# Table of ionisation energy and band gap for films with (110) faces that contain oxygen

For each of 15 films with (110) faces that contain oxygen, the table records the ionisation energy and band gap as calculated with PBEsol in GPAW.

| crystal | crystal structure | film | ionisation energy (eV) | band gap (eV) |
|---|---|---|---|---|
| BaSrO2(110) | P4/mmm | 10.7 Å | 3.09 | 2.1 |
| MgO(110) | rock salt | 8.9 Å | 4.70 | 2.1 |
| Ti3Pb2O8(110) | C2/m | 16.0 Å | 5.22 | 1.9 |
| NaNO2(110) | Imm2 | 11.9 Å | 5.65 | 2.4 |
| ZnO(110) | zinc blende | 8.1 Å | 5.99 | 1.2 |
| Y2Si2O7(110) | C2/m | 16.1 Å | 6.37 | 4.3 |
| Si3SeO5(110) | – | 11 Å, Se at the surface | 6.49 | 2.5 |
| MoSnO4(110) | I4_1md | 4.7 Å | 6.68 | 2.8 |
| Nb2O5(110) | C2/m | 3.7 Å | 6.78 | 2.7 |
| Ta2O5(110) | Cmmm | 3.7 Å | 6.80 | 2.8 |
| MgWO4(110) | I4_1/amd | 4.8 Å | 7.39 | 3.6 |
| MgV2O6(110) | C2/m | 13.0 Å | 7.49 | 2.2 |
| Zn2GeO4(110) | I-42d | 12.6 Å | 7.52 | 2.0 |
| ScTaO4(110) | I4_1md | 7.1 Å | 7.65 | 3.4 |
| GeO2(110) | rutile | 15.7 Å | 7.82 | 1.4 |

In this table the largest band gap belongs to Y2Si2O7(110) (4.3 eV) and the smallest to ZnO(110) (1.2 eV). Within this set, knowing the ionisation energy of a crystal says little about its band gap. With an ionisation energy of 7.39 eV, MgWO4(110) nearly matches MgV2O6(110) (7.49 eV). Its band gap of 3.6 eV, however, is clearly different from the 2.2 eV of MgV2O6(110).